The distance to the site's neighbours and change in volume per atom below are computed values. We got them with PBEsol in GPAW, for 13 selenium-doped crystals that contain arsenic.

```
crystal    crystal structure                                                             defect  mean distance to neighbours (Å)  change in volume (%)
AlBAs2            I2_12_12_1                                         Se-doped, cell of 32 atoms                             2.23                −0.181
Al5As3P2                 R3m                                         Se-doped, cell of 30 atoms                             2.53                −0.400
AlAs                   I-4m2  Se-doped, −1% biaxial strain in the (001) plane, cell of 54 atoms                             2.54                −0.038
Al4AsP3                   Pm                                         Se-doped, cell of 32 atoms                             2.54                 0.811
Al2AsP                   R3m                                         Se-doped, cell of 28 atoms                             2.55                 0.442
ZnGeAs2                I-42d  Se-doped, +3% biaxial strain in the (001) plane, cell of 32 atoms                             2.56                 0.650
Ga3SbAs2                P3m1                                         Se-doped, cell of 36 atoms                             2.57                −0.260
GaAs             zinc blende                                         Se-doped, cell of 32 atoms                             2.57                 1.283
Al2SbAs                P-4m2                                         Se-doped, cell of 32 atoms                             2.59                 0.164
Ga4Sb3As               I-42m                                         Se-doped, cell of 32 atoms                             2.59                 1.300
AlGaInAs3               P3m1                                         Se-doped, cell of 24 atoms                             2.66                 1.293
In5As3P2                 R3m                                         Se-doped, cell of 30 atoms                             2.74                 1.573
NaSrAs                 P-62m                                         Se-doped, cell of 27 atoms                             3.09                 1.032
```

Which crystal has the largest change in volume per atom? That's Se-doped In5As3P2, at 1.573 %. The smallest belongs to Se-doped Al5As3P2, at −0.400 %. Put the distance to the site's neighbours next to the change in volume per atom. Mostly, when one goes up, so does the other. Here's an exception. The distance to the site's neighbours of Se-doped Ga3SbAs2, 2.57 Å, is larger than the 2.54 Å of Se-doped Al4AsP3. Even so, the change in volume per atom of Se-doped Ga3SbAs2 is smaller: −0.260 %, where Se-doped Al4AsP3 has 0.811 %.